Listed below are the phonon-limited resistivity at 300 K, electron–phonon coupling constant and shear modulus of 7 crystals of space group P-6m2, each of them calculated at the PBEsol level with the unnamed plane-wave code.

```
crystal	resistivity from phonons at 300 K (μΩ cm)	electron–phonon coupling λ	shear modulus (GPa)
Nb2Mo3N5	47.53	0.92	200.6
Zr2TiNbN4	40.84	0.64	153.3
Nb3MoN4	34.53	0.42	182.3
Ta3MoN4	27.43	0.54	223.7
TiNbAlC	22.42	0.22	119.3
ZrHf3N4	14.27	0.36	173.7
V3MoN4	9.53	0.13	274.7
```

The highest shear modulus in the table is found for V3MoN4, namely 274.7 GPa, and the lowest for TiNbAlC, namely 119.3 GPa. The shear modulus offers little guidance as to the phonon-limited resistivity at 300 K here, since the two show no clear connection across the table. For the 4 crystals that contain molybdenum, the shear modulus averages 220.3 GPa, whereas for the remaining crystals it averages 148.8 GPa.